A table of 16 films that contain zinc is given below, with the ionisation energy, minimum direct gap and electron affinity of each. These quantities were computed with PBEsol, and SIESTA was used for the calculations. The structures were not relaxed in these calculations. They had already been relaxed with r2SCAN.

| crystal | crystal structure | film | ionisation energy (eV) | minimum direct gap (eV) | electron affinity (eV) |
|---|---|---|---|---|---|
| ZnHg2Te3(010) | Imm2 | 13.3 Å | 4.97 | 0.882 | 4.1 |
| Zn5TeSeS3(010) | Imm2 | 7.9 Å | 5.24 | 1.754 | 3.5 |
| MgZn4O5(110) | I4/mmm | 4.3 Å | 4.78 | 1.873 | 3.4 |
| Zn2CdHg2Te5(010) | Imm2 | 8.9 Å | 5.05 | 1.222 | 3.8 |
| Mg5ZnO6(100) | C2/m | 12.7 Å | 4.94 | 3.663 | 1.5 |
| ZnSe(11-20) | wurtzite | 6.1 Å | 6.07 | 2.616 | 3.5 |
| MgZn4SeS4(11-20) | R3m | 3.9 Å | 5.90 | 3.159 | 2.7 |
| MgZnO2(001) | I4_1/amd | 6.4 Å | 4.37 | 2.876 | 2.8 |
| BaZnF4(010) | Cmc2_1 | 7.3 Å | 7.24 | 4.916 | 2.3 |
| ZnSb(001) | Pbca | 4.0 Å | 4.38 | 1.358 | 3.3 |
| Mg4ZnO5(100) | C2/m | 12.9 Å | 4.04 | 0.239 | 3.8 |
| ZnS(11-20) | wurtzite | 7.7 Å | 6.30 | 3.059 | 3.2 |
| Na2HfZnO4(010) | C2/m | 6.3 Å | 4.87 | 2.705 | 2.4 |
| LuZnCuAs2(11-20) | P3m1 | 8.1 Å | 4.00 | 0.807 | 3.4 |
| ZnPbO2(010) | P2_1/m | 5.5 Å | 4.84 | 2.618 | 2.4 |
| Zn4HgTe5(11-20) | R3m | 6.5 Å | 5.24 | 1.725 | 3.5 |

The smallest minimum direct gap in this set, 0.239 eV, belongs to Mg4ZnO5(100), and the largest minimum direct gap, 4.916 eV, belongs to BaZnF4(010). A larger electron affinity mostly goes with a smaller minimum direct gap in this table, but not in every case. The trend does not hold everywhere. Compared with ZnSb(001), ZnSe(11-20) has a larger electron affinity (3.5 eV against 3.3 eV), but its minimum direct gap is larger (2.616 eV against 1.358 eV). A further exception is found for ZnS(11-20) and ZnPbO2(010). The larger electron affinity is held by ZnS(11-20) (3.2 eV against 2.4 eV), yet its minimum direct gap is larger: 3.059 eV compared with 2.618 eV for ZnPbO2(010). The 3 crystals that contain mercury have a mean minimum direct gap of 1.276 eV. For the others, a mean of 2.434 eV is found.